Computed band gap, electron affinity, effective electron mass and ionisation energy across single layers

The table lists band gap, electron affinity, effective electron mass and ionisation energy for 8 single layers. All values were obtained from r2SCAN calculations in VASP. Prior to these calculations, the geometries were relaxed using PBEsol.

\begin{tabular}{lrrrr}
\hline
crystal & band gap (eV) & electron affinity (eV) & electron mass (mₑ) & ionisation energy (eV) \\
\hline
ZrMo2O8 & 3.71 & 5.50 & 0.663 & 9.2 \\
Bi4Sb2Te9 & 1.04 & 4.24 & 0.111 & 5.3 \\
Bi4Sb2S9 & 0.95 & 5.13 & 0.166 & 6.1 \\
Bi4Sb2Te3S6 & 0.92 & 4.75 & 0.164 & 5.7 \\
Zr8TeSe3S12 & 0.77 & 5.26 & 0.445 & 6.0 \\
Zr3HfSe6S2 & 0.73 & 5.22 & 0.338 & 6.0 \\
Sn2TeSe & 0.67 & 3.34 & 0.098 & 4.0 \\
HfSn3Se6S2 & 0.59 & 5.80 & 0.311 & 6.4 \\
\hline
\end{tabular}

Where the effective electron mass is larger, the electron affinity is usually larger too. Compared with HfSn3Se6S2, Zr8TeSe3S12 has a larger effective electron mass (0.445 mₑ versus 0.311 mₑ) and yet a smaller electron affinity (5.26 eV versus 5.80 eV).

We find the smallest effective electron mass for Sn2TeSe, 0.098 mₑ, and the largest for ZrMo2O8, 0.663 mₑ. On average, effective electron mass is 0.482 mₑ for the 3 crystals that contain zirconium and 0.170 mₑ for the rest.